**Calculated ionisation energy and surface energy of films with (0001) faces**

This table reports calculated ionisation energy and surface energy for 15 films with (0001) faces. The calculations were made with PBE in Quantum ESPRESSO 7.5.

| crystal | crystal structure | film | ionisation energy (eV) | surface energy (J/m²) |
|---|---|---|---|---|
| Ge3N4(0001) | P6_3/m | 6.2 Å | 6.190 | 1.85 |
| GaInO3(0001) | R-3 | 19.1 Å | 6.119 | 1.00 |
| Si3N4(0001) | P6_3/m | 7.3 Å | 5.766 | 2.68 |
| LaI3(0001) | P6_3/m | 9.2 Å | 5.897 | 0.21 |
| AlN(0001) | P6_3/mmc | 6.3 Å | 5.411 | 0.76 |
| Sn3N4(0001) | P6_3/m | 6.9 Å | 5.813 | 1.48 |
| LaCl3(0001) | P6_3/m | 8.8 Å | 7.219 | 0.27 |
| SnO2(0001) | P3_121 | 10.6 Å | 7.484 | 0.46 |
| InCu3O2(0001) | R-3m | 13.1 Å | 4.352 | 0.06 |
| Sc2O3(0001) | P-3m1 | 11.1 Å | 6.957 | 0.42 |
| TiZnO3(0001) | R-3 | 9.4 Å | 6.406 | 0.48 |
| SrCd2P2(0001) | P-3m1 | 7.3 Å | 4.197 | 0.42 |
| Y2O3(0001) | R-3c | 12.7 Å | 3.429 | 1.36 |
| In2O3(0001) | R-3c | 7.4 Å | 6.615 | 0.98 |
| Ga2O3(0001) | R-3c | 6.8 Å | 7.069 | 0.82 |

Sorting the crystals by ionisation energy does not bring their surface energies into any recognizable pattern. The 4 crystals that contain nitrogen have a mean surface energy of 1.69 J/m², and the others one of 0.59 J/m².